## Calculated distance to the site's neighbours and change in volume per atom for point defects in crystals that contain arsenic

Below, the distance to the site's neighbours and change in volume per atom of 17 point defects in crystals that contain arsenic are shown. These values were obtained from PBE calculations in VASP.

```
crystal      crystal structure                                               defect  mean distance to neighbours (Å)  change in volume (%)
LaSb2As3                  Amm2  16.7% Sn, +1.5% biaxial strain in the (10-10) plane                           3.0600                  1.73
Ga2In3As2P3                 Cm                           Si-doped, cell of 30 atoms                           2.5224                  0.40
In2AsP                     R3m                           Pb-doped, cell of 28 atoms                           2.7623                  1.49
Ga4AsP3                   P3m1                           Ge-doped, cell of 32 atoms                           2.4424                  0.01
ZrAs                  P6_3/mmc                                                25% P                           2.5983                 -2.71
AlInAs2                    R3m                                               25% Sn                           2.8228                  5.21
Ag3AsO4                  P-43n                            P-doped, cell of 32 atoms                           1.5703                 -1.51
AlIn5As6                    Cm                                             16.7% Sn                           2.7861                  4.42
GaInAs2                   P3m1                           Ge-doped, cell of 36 atoms                           2.5404                  0.02
GaIn4As5                  Imm2                                               10% Sn                           2.8141                  2.35
Ga2In2AsP3                 R3m                                             16.7% Ge                           2.5707                  1.73
Na4AsBr                 I4/mmm                           Te-doped, cell of 24 atoms                           3.0900                  2.85
AlIn2Sb2As                P3m1                                             12.5% Mg                           2.6983                 -1.07
RuAsP                   Pmn2_1                           Co-doped, cell of 24 atoms                           2.3710                 -1.00
LaPd2As2                I4/mmm                           Ni-doped, cell of 25 atoms                           2.4159                 -1.15
InAs               zinc blende                                               25% Mg                           2.6283                 -2.04
Al4BAs5                    R3m                           Ti-doped, cell of 30 atoms                           2.4895                  0.67
```

Crystals with a larger change in volume per atom mostly have a larger distance to the site's neighbours as well. This is a tendency, not a strict rule. Against this tendency, the distance to the site's neighbours of Ge-doped Ga4AsP3 (2.4424 Å) is smaller than that of ZrAs with 25% P (2.5983 Å), although Ge-doped Ga4AsP3 has a larger change in volume per atom (0.01 % against -2.71 %). Ti-doped Al4BAs5 and AlIn2Sb2As with 12.5% Mg form a further exception. Change in volume per atom: 0.67 % for Ti-doped Al4BAs5, -1.07 % for AlIn2Sb2As with 12.5% Mg. So the larger change in volume per atom belongs to Ti-doped Al4BAs5. Distance to the site's neighbours: 2.4895 Å for Ti-doped Al4BAs5, 2.6983 Å for AlIn2Sb2As with 12.5% Mg. Against the tendency, the distance to the site's neighbours of Ti-doped Al4BAs5 is smaller. The distance to the site's neighbours ranges from 1.5703 Å for P-doped Ag3AsO4 to 3.0900 Å for Te-doped Na4AsBr.